The table below collects the elastic constant C44, Debye temperature, bulk modulus and longitudinal speed of sound of 12 crystals of two elements, all of which were calculated at the MACE-MPA-0+D3(BJ) level with MACE 0.3.16.

```
crystal    structure  C44 (GPa)  elastic Debye temperature (K)  bulk modulus (GPa)  longitudinal speed of sound (km/s)
GeC      zinc blende     146.06                         631.26              179.30                               7.525
ZnO         wurtzite      33.89                         386.67              140.89                               5.890
BSb      zinc blende      70.86                         388.24              140.08                               5.981
GaP         wurtzite      33.54                         382.54               85.04                               5.819
GaP      zinc blende      50.34                         376.71               82.90                               5.724
GaAs     zinc blende      48.88                         309.21               73.85                               4.833
InP      zinc blende      39.86                         277.60               72.11                               4.854
AlSb     zinc blende      33.82                         265.06               61.75                               4.734
AlSb        wurtzite      22.42                         259.87               59.11                               4.634
GaSb        wurtzite      22.97                         239.31               55.70                               4.062
BaSe       rock salt      17.87                         223.00               43.62                               3.914
Bi3Sb5           R3m      11.66                         123.75               30.16                               2.363
```

At one end of the range of bulk moduli stands GeC with 179.30 GPa, at the other Bi3Sb5 with 30.16 GPa. Taken together, the entries show the bulk modulus growing with the Debye temperature in most cases, so that a higher Debye temperature mostly goes with a higher bulk modulus. One departure from the trend concerns BSb and ZnO. Although the Debye temperature of BSb is higher, at 388.24 K compared with 386.67 K, its bulk modulus is lower, 140.08 GPa against 140.89 GPa.